# Calculated volume per atom, formation energy and density for crystals that contain copper

Listed below are 9 crystals that contain copper with their volume per atom, formation energy and density, as calculated with PBEsol in VASP.

| crystal | structure | volume per atom (Å³) | formation energy (eV/atom) | density (g/cm³) |
|---|---|---|---|---|
| HfCu | Cm | 16.369 | -0.1362 | 12.3 |
| NiCuPdSn | F-43m | 14.167 | -0.1667 | 10.2 |
| CuPdSn2 | Pnnm | 19.032 | -0.3210 | 8.9 |
| Nb6CoCu | Pm-3 | 15.970 | -0.0086 | 8.8 |
| Ga2Cu3 | R-3m | 12.879 | -0.0206 | 8.5 |
| Mn3Cu3Sb2P | P3m1 | 16.646 | 0.1667 | 7.0 |
| Al4CuIr | P4/mmm | 16.594 | -0.3439 | 6.1 |
| Al2Ni2Cu | P3m1 | 12.998 | -0.3757 | 6.0 |
| TiCuS2 | R-3m | 17.296 | -0.9294 | 4.2 |

No clear relation between the formation energy and the volume per atom appeared in this table. The volume per atom ranged from 12.879 Å³ for Ga2Cu3 to 19.032 Å³ for CuPdSn2.